### Table of maximum zone-centre phonon frequency without LO shift and band gap for crystals that contain cadmium

For 9 crystals that contain cadmium I give here the maximum zone-centre phonon frequency without LO shift and band gap. The values come from my own calculations with r2SCAN, run in the unnamed code.

```
crystal       structure  max. phonon at Γ, no LO shift (cm⁻¹)  band gap (eV)
ZnAl3GaCdO8         R3m                                   820          3.542
GaInCdO4           Imma                                   650          1.714
BeCdSi2As4          I-4                                   472          1.436
BeCdTeSe           P3m1                                   462          0.915
CdSiAsP      I2_12_12_1                                   461          1.499
MgCd2HgS4         I-42m                                   345          1.612
Al7Cd            P4/mmm                                   318          0.000
ZnCdSe2           P-4m2                                   196          1.302
ZnCdTe2            P3m1                                   189          1.244
```

- I see a general tendency for the maximum zone-centre phonon frequency without LO shift to be higher in crystals whose band gap is larger.
- MgCd2HgS4 has a larger band gap than BeCdSi2As4 (1.612 eV against 1.436 eV), yet its maximum zone-centre phonon frequency without LO shift is lower: 345 cm⁻¹ against 472 cm⁻¹.
- No crystal here exceeds the maximum zone-centre phonon frequency without LO shift of ZnAl3GaCdO8, which is 820 cm⁻¹, and none falls below that of ZnCdTe2, which is 189 cm⁻¹.

Some of these crystals exist only on paper, and calculations like these do not show whether all of them can be made.